The table lists 9 crystals that contain cadmium with their minimum direct gap and mean nearest-neighbour distance. All values were calculated with rev-vdW-DF2 in VASP.

| crystal | minimum direct gap (eV) | mean nearest-neighbour distance (Å) |
|---|---|---|
| CdMoSeO6 (P-42_1m) | 3.2 | 1.82 |
| Sc2CdSnO6 (P-3m1) | 0.2 | 2.05 |
| CdSnO2 (Cmc2_1) | 1.3 | 2.14 |
| CdPtCl6 (R-3m) | 1.7 | 2.38 |
| Mg2CdSnS4 (Pmm2) | 0.3 | 2.54 |
| Mg5CdS6 (Cmm2) | 0.5 | 2.59 |
| CdCl2 (R-3m) | 3.5 | 2.66 |
| CdPbSe2 (R3m) | 1.1 | 2.72 |
| CdGe2Br6 (P-3m1) | 2.2 | 2.82 |

Knowing the mean nearest-neighbour distance of a crystal here does not tell us much about its minimum direct gap. Of all crystals here, CdGe2Br6 has the largest mean nearest-neighbour distance. Its value is 2.82 Å. The smallest mean nearest-neighbour distance belongs to CdMoSeO6, with 1.82 Å.